**Calculated density, volume per atom and formation energy for crystals of space group Pmc2_1**

For this table we calculated the density, volume per atom and formation energy of 11 crystals of space group Pmc2_1, using PBEsol as implemented in VASP 6.6.1. The mean atomic mass is not a calculated result. It follows directly from the formula.

```
crystal       density (g/cm³)  mean atomic mass (u)  volume per atom (Å³)  formation energy (eV/atom)
AgAuHg2Te2I2              7.8                   152                  32.5                     −0.2040
TaPt2Si3                 12.0                   109                  15.1                     −0.6841
TaWSi2                   12.0                   105                  14.6                     −0.2672
PdPtSiGe                 10.9                   101                  15.4                     −0.5897
Cd2AgBiO4                 7.8                    76                  16.1                     −0.8035
InHgSnO4                  8.6                    71                  13.7                     −1.2013
Ti2SeS                    5.4                    52                  15.8                     −1.3544
WMoO5                     5.1                    51                  16.7                     −1.9382
SrTiSi2                   3.7                    48                  21.8                     −0.3445
CoCuSi2                   6.1                    45                  12.2                     −0.3304
CoNi3Si4                  6.2                    43                  11.7                     −0.6139
```

Looking at density and mean atomic mass side by side, most crystals with a higher density also show a higher mean atomic mass. The trend does not hold for CoNi3Si4 and WMoO5. CoNi3Si4 has a higher density than WMoO5 (6.2 g/cm³ and 5.1 g/cm³). Its mean atomic mass of 43 u is still lower than the 51 u of WMoO5. The atoms in WMoO5 take up 16.7 Å³ each and those in CoNi3Si4 take up 11.7 Å³. That difference is what makes WMoO5 less dense, even with its heavier atoms.